### On the minimum direct gap and mean nearest-neighbour distance of crystals that contain oxygen

Calculations with LDA in GPAW yield the minimum direct gap and mean nearest-neighbour distance of 14 crystals that contain oxygen, which the table collects. The column of mean atomic mass follows from the chemical formula and was not calculated.

```
crystal	structure	mean atomic mass (u)	minimum direct gap (eV)	mean nearest-neighbour distance (Å)
MgH2O2	P-3m1	11.7	4.665	1.1972
MgCO3	R-3c	16.9	5.623	1.4395
BaO2	I4/mmm	56.4	1.869	1.8424
GeO2	P4_2/mnm	34.9	1.723	1.8767
GeSnO4	Cmmm	42.6	1.268	1.9138
BaSr2Zn3O6	C2	50.4	2.332	2.0341
ZrO2	I4_1/amd	41.1	4.152	2.0405
CaTi2PbO6	P4/mmm	43.9	2.106	2.0706
MgZnO2	P4/mmm	30.4	3.239	2.0899
ZrTiPb2O6	Fm-3m	64.9	2.390	2.1246
SnPbO3	cubic perovskite	74.8	2.902	2.1783
Lu2Ge2O5	P-3m1	63.9	0.765	2.2304
Y2O3	P6/mmm	45.2	2.051	2.2506
BaO	rock salt	76.7	1.710	2.7324
```

The largest mean nearest-neighbour distance in the table belongs to BaO, the smallest mean nearest-neighbour distance to MgH2O2. In most cases, where the mean atomic mass is higher, the mean nearest-neighbour distance is larger too. BaO2 and MgZnO2 go against this tendency: BaO2 has the higher mean atomic mass of the two (56.4 u against 30.4 u), yet its mean nearest-neighbour distance, 1.8424 Å, is smaller than that of MgZnO2, 2.0899 Å. ZrTiPb2O6 and Y2O3 form a second exception: ZrTiPb2O6 has the higher mean atomic mass (64.9 u against 45.2 u), yet its mean nearest-neighbour distance is smaller (2.1246 Å against 2.2506 Å).